## A look at transverse speed of sound, longitudinal speed of sound and Young's modulus in crystals that contain antimony

None of the values below were measured. The transverse speed of sound, longitudinal speed of sound and Young's modulus of these 12 crystals that contain antimony were calculated with PET-OMat-S in UPET. A word of caution: calculations like these do not show that each crystal can be made, and some have never existed outside of paper.

\begin{tabular}{lrrrr}
\hline
crystal & structure & transverse speed of sound (km/s) & longitudinal speed of sound (km/s) & Young's modulus (GPa) \\
\hline
B8Bi3SbAs4 & I-4m2 & 3.411 & 5.5 & 191 \\
Al5Sb3AsP & Cm & 2.962 & 5.2 & 83 \\
Al5Sb4P & Imm2 & 2.822 & 4.9 & 77 \\
Zr4Co4Bi3Sb & P-43m & 2.770 & 4.8 & 180 \\
GaInSbN & P4/mmm & 2.204 & 4.1 & 88 \\
CrMoSb4 & P2/m & 2.147 & 3.6 & 85 \\
InAlSb2 & P3m1 & 2.136 & 3.9 & 56 \\
In4SbAs2P & Amm2 & 2.134 & 3.9 & 60 \\
Ga2In2Sb3As & Cm & 2.086 & 3.7 & 59 \\
In5Sb3As2 & I-4m2 & 1.948 & 3.6 & 53 \\
Ga2InSbN2 & I-4m2 & 1.692 & 4.2 & 49 \\
InPd2Sb & P4/mmm & 1.169 & 3.5 & 39 \\
\hline
\end{tabular}

Looking at Young's modulus alone, B8Bi3SbAs4 leads with 191 GPa, and InPd2Sb trails with 39 GPa. By and large, the higher the transverse speed of sound, the higher the Young's modulus.

The tendency has exceptions, among them Al5Sb3AsP and Zr4Co4Bi3Sb. Although the transverse speed of sound of Al5Sb3AsP is higher, at 2.962 km/s against 2.770 km/s, its Young's modulus is lower: 83 GPa against 180 GPa. Likewise, the transverse speed of sound of Al5Sb4P is higher than that of GaInSbN, 2.822 km/s compared with 2.204 km/s, and still its Young's modulus is lower: 77 GPa for Al5Sb4P, 88 GPa for GaInSbN.